# Calculated lattice parameter a and bulk modulus for crystals with the bcc structure

The following table gives the lattice parameter a and bulk modulus for 13 crystals with the bcc structure. These values come from MACE-MPA-0 calculations carried out in MACE.

<table>
<tr><th>crystal</th><th>a (Å)</th><th>bulk modulus (GPa)</th></tr>
<tr><td>Mg</td><td>3.57</td><td>39.00</td></tr>
<tr><td>Fe</td><td>2.88</td><td>204.47</td></tr>
<tr><td>Li</td><td>3.43</td><td>17.06</td></tr>
<tr><td>Cr</td><td>2.87</td><td>201.68</td></tr>
<tr><td>Sr</td><td>4.77</td><td>11.94</td></tr>
<tr><td>Rb</td><td>5.61</td><td>6.43</td></tr>
<tr><td>Ta</td><td>3.32</td><td>202.82</td></tr>
<tr><td>Mo</td><td>3.15</td><td>307.14</td></tr>
<tr><td>Sb</td><td>3.77</td><td>64.42</td></tr>
<tr><td>V</td><td>2.98</td><td>185.12</td></tr>
<tr><td>Mn</td><td>2.80</td><td>114.87</td></tr>
<tr><td>W</td><td>3.17</td><td>368.04</td></tr>
<tr><td>Na</td><td>4.18</td><td>7.32</td></tr>
</table>

- Where the bulk modulus is higher, the lattice parameter a is usually smaller.
- W departs from this trend. Its bulk modulus is higher than that of Mn (368.04 GPa against 114.87 GPa), yet its lattice parameter a is larger (3.17 Å against 2.80 Å).
- A second exception is found for Mo and Cr. Mo has the higher bulk modulus of the two (307.14 GPa against 201.68 GPa), yet its lattice parameter a is larger than that of Cr (3.15 Å against 2.87 Å).
- W has the highest bulk modulus in the table, and Rb has the lowest bulk modulus.